Let me start with what is in the table: 14 crystals that contain boron and their formation energy and Poisson's ratio, each value from a VASP calculation with r2SCAN.

\begin{tabular}{lrr}
\hline
crystal & formation energy (eV/atom) & Poisson's ratio \\
\hline
B4BiP3 (Amm2) & 0.023 & 0.1561 \\
BSb (zinc blende) & 0.318 & 0.1633 \\
Zr2AlB6 (R-3m) & -0.668 & 0.1665 \\
LaB6 (Pm-3m) & -0.631 & 0.1914 \\
B3P2N (P3m1) & -0.319 & 0.1931 \\
GaB3N4 (P-43m) & -0.840 & 0.1935 \\
GaBAs2 (P-4m2) & -0.089 & 0.2043 \\
YB2C2 (P4/mbm) & -0.590 & 0.2144 \\
AlB2 (P6/mmm) & -0.050 & 0.2269 \\
InBSbP (R3m) & 0.029 & 0.2352 \\
ZrAl2B6 (R-3m) & -0.284 & 0.2390 \\
CaB6 (Pm-3m) & -0.476 & 0.2505 \\
InBAsN (P3m1) & -0.168 & 0.2622 \\
YB6 (Pm-3m) & -0.467 & 0.2892 \\
\hline
\end{tabular}

Of all the crystals here, YB6 gives the highest Poisson's ratio, 0.2892, and B4BiP3 the lowest Poisson's ratio, 0.1561. As for Poisson's ratio and formation energy, I can't see a clear link between them in these numbers.